Crystals with the rock-salt structure: band gap and effective hole mass

The band gap and effective hole mass given here for 11 crystals with the rock-salt structure were obtained by calculation, using SCAN as implemented in GPAW.

| crystal | band gap (eV) | hole mass (mₑ) |
|---|---|---|
| MgSe | 2.5 | 0.40 |
| InF | 1.1 | 0.27 |
| TlF | 2.3 | 0.49 |
| SrS | 2.9 | 0.57 |
| CsF | 6.0 | 1.96 |
| KCl | 5.9 | 1.68 |
| PbS | 0.6 | 0.14 |
| NaBr | 5.0 | 1.04 |
| KBr | 5.1 | 1.37 |
| PbTe | 0.9 | 0.10 |
| MgS | 3.5 | 0.53 |

The band gap ranges from 0.6 eV for PbS to 6.0 eV for CsF. Crystals with a larger band gap mostly have a larger effective hole mass as well, though not in every case. Compare MgSe with TlF. Although MgSe has the larger band gap (2.5 eV, against 2.3 eV for TlF), its effective hole mass of 0.40 mₑ is smaller than the 0.49 mₑ of TlF.